For 12 crystals that contain zinc, the table gives the mean nearest-neighbour distance and formation energy as calculated with AM05 in SIESTA. Unlike the other values, the mean atomic mass follows directly from the formula. Keep in mind that the calculations do not tell us which of these crystals can be made. Some of them exist only on paper.

| crystal | mean nearest-neighbour distance (Å) | formation energy (eV/atom) | mean atomic mass (u) |
|---|---|---|---|
| Zn2Pb6Te5Se3 (Amm2) | 2.95 | -0.34 | 140.55 |
| TiZn (CsCl type) | 2.68 | -0.19 | 56.62 |
| ZnTe (wurtzite) | 2.66 | -0.28 | 96.49 |
| ZnCd3Se4 (P-43m) | 2.52 | -0.54 | 89.81 |
| MgZn3Te2SeS (Pm) | 2.49 | -0.56 | 73.33 |
| Zn3Cd2TeS4 (Imm2) | 2.44 | -0.55 | 67.68 |
| ZnCdSeS (R3m) | 2.43 | -0.59 | 72.21 |
| Zn4Se3S (P3m1) | 2.42 | -0.62 | 66.31 |
| SrZnNF (P4/nmm) | 2.28 | -1.73 | 46.50 |
| CaZn3O4 (Pm-3m) | 2.21 | -1.75 | 37.53 |
| SrZnH4 (P4/mmm) | 2.16 | 0.02 | 26.17 |
| Mg3ZnO4 (Pm-3m) | 2.13 | -2.43 | 25.29 |

Most crystals that have a higher mean atomic mass also show a larger mean nearest-neighbour distance. One departure is seen for MgZn3Te2SeS, whose mean atomic mass of 73.33 u is higher than the 56.62 u of TiZn, while its mean nearest-neighbour distance of 2.49 Å is smaller than the 2.68 Å of TiZn. Of all crystals in the table, Zn2Pb6Te5Se3 has the largest mean nearest-neighbour distance (2.95 Å) and Mg3ZnO4 the smallest (2.13 Å).